Volume per atom and density for a set of crystals of space group P4/mmm that contain sulfur

The table below lists the volume per atom and density of 14 crystals of space group P4/mmm that contain sulfur, which we calculate with PBE in SIESTA. We take the mean atomic mass directly from the formula rather than from the calculations.

| crystal | volume per atom (Å³) | mean atomic mass (u) | density (g/cm³) |
|---|---|---|---|
| PbSnS2 | 26.57 | 97.51 | 6.1 |
| Pb2SeS | 29.21 | 131.36 | 7.5 |
| WSO6 | 12.73 | 38.99 | 5.1 |
| SrCaW2S6 | 21.52 | 68.77 | 5.3 |
| LiBiS2 | 22.24 | 70.01 | 5.2 |
| NaVSO2 | 13.57 | 27.60 | 3.4 |
| SrCaS2 | 25.85 | 47.95 | 3.1 |
| MgHgS2 | 20.39 | 72.25 | 5.9 |
| KLaHf2S6 | 24.54 | 72.73 | 4.9 |
| NaNbSO2 | 15.72 | 35.99 | 3.8 |
| NaBiS2 | 23.71 | 74.02 | 5.2 |
| Mg2SeS | 19.87 | 39.91 | 3.3 |
| NaTaSO2 | 15.58 | 53.60 | 5.7 |
| Pb2TeS | 32.08 | 143.51 | 7.4 |

The volume per atom is largest for Pb2TeS, at 32.08 Å³, and smallest for WSO6, at 12.73 Å³. Where the volume per atom is larger, the mean atomic mass is mostly higher too. Compared with MgHgS2, SrCaS2 has a larger volume per atom, 25.85 Å³ against 20.39 Å³, but a mean atomic mass that is lower, 47.95 u against 72.25 u. In the series NaVSO2 13.57 Å³, NaNbSO2 15.72 Å³, NaTaSO2 15.58 Å³, in which a single element descends its group, the volume per atom changes direction along the way.